We start from 11 films with (11-20) faces that contain hydrogen. For each of them the table gives the band gap, surface energy and ionisation energy, calculated at the PBE level with GPAW 26.7.0.

| crystal | crystal structure | film | band gap (eV) | surface energy (J/m²) | ionisation energy (eV) |
|---|---|---|---|---|---|
| Cs2HF(11-20) | R-3m | 8.8 Å | 2.316 | 0.19 | 3.1 |
| RbKH2(11-20) | R-3m | 4.1 Å | 2.439 | 0.23 | 3.4 |
| SrGa2H2(11-20) | P-3m1 | 4.4 Å | 0.309 | 0.76 | 3.5 |
| Sr2H3I(11-20) | P-3m1 | 10.6 Å | 2.377 | 0.38 | 3.6 |
| SrGaSiH(11-20) | P3m1 | 6.3 Å | 0.205 | 0.81 | 4.0 |
| CaGaGeH(11-20) | P3m1 | 6.2 Å | 0.415 | 0.74 | 4.1 |
| K2HCl(11-20) | R-3m | 4.3 Å | 3.140 | 0.20 | 4.1 |
| CaHCl(11-20) | P6_3/mmc | 5.8 Å | 2.872 | 0.53 | 4.6 |
| LiCuHBr(11-20) | R3m | 3.8 Å | 2.933 | 0.04 | 5.3 |
| LiMgH3(11-20) | R3c | 9.9 Å | 3.039 | 0.59 | 5.4 |
| NaHClF(11-20) | R3m | 4.1 Å | 5.303 | 0.08 | 7.5 |

The surface energy ranges from 0.04 J/m² for LiCuHBr(11-20) to 0.81 J/m² for SrGaSiH(11-20). Compare the band gap with the surface energy: where the first is larger, the second is usually lower. The tendency does not hold for LiMgH3(11-20) and Cs2HF(11-20). The band gap of LiMgH3(11-20) is larger, 3.039 eV against 2.316 eV, but its surface energy, 0.59 J/m², is higher than that of Cs2HF(11-20), 0.19 J/m². Averaged over the 3 crystals that contain gallium, the surface energy is 0.77 J/m². For the remaining crystals the average is 0.28 J/m².